Screening of point defects in crystals that contain nitrogen: change in volume per atom and density of states near the Fermi level

For each of 15 point defects in crystals that contain nitrogen, the change in volume per atom and density of states near the Fermi level given in the table were obtained from r2SCAN calculations carried out with the unnamed plane-wave code.

| crystal | crystal structure | defect | change in volume (%) | DOS within 0.4 eV of the Fermi level (states/eV per atom) |
|---|---|---|---|---|
| Y8C3N | R-3m | 3.12% Hf | -1.03 | 0.7 |
| Zr6CN3 | R3 | Cl-doped, cell of 40 atoms | 2.08 | 0.5 |
| Ti2AlN | P6_3/mmc | Ga-doped, cell of 32 atoms | -0.16 | 0.4 |
| ThN | rock salt | Br-doped, cell of 32 atoms | 2.85 | 0.4 |
| TaMoN2 | P-3m1 | V-doped, cell of 32 atoms | -0.71 | 0.4 |
| Ti2GaN | P6_3/mmc | 12.5% C | 0.69 | 0.4 |
| MoN | P6_3/mmc | 2.78% Na | 0.19 | 0.4 |
| HfNb3C2N2 | P-6m2 | O-doped, cell of 32 atoms | 0.18 | 0.3 |
| ZrHfTiN3 | P3m1 | 25% Sc | -0.60 | 0.3 |
| Zr2Hf3N5 | R-3m | 20% O | 0.06 | 0.3 |
| HfN | rock salt | Nb-doped, cell of 54 atoms | -0.19 | 0.3 |
| Zr3HfCN3 | Pmmm | Mo-doped, cell of 32 atoms | -0.81 | 0.3 |
| Hf4AlN3 | P6_3/mmc | 16.7% Si | -0.59 | 0.2 |
| Y4HfN5 | I4/m | B-doped, cell of 30 atoms | 2.08 | 0.1 |
| Y2Sc3N5 | R-3m | 5% O | -0.34 | 0.1 |

For the crystals listed, density of states near the Fermi level and change in volume per atom appear to be unrelated, at least in any clear way. Br-doped ThN shows the largest change in volume per atom in the set, 2.85 %, while the smallest change in volume per atom, -1.03 %, is found for Y8C3N with 3.12% Hf.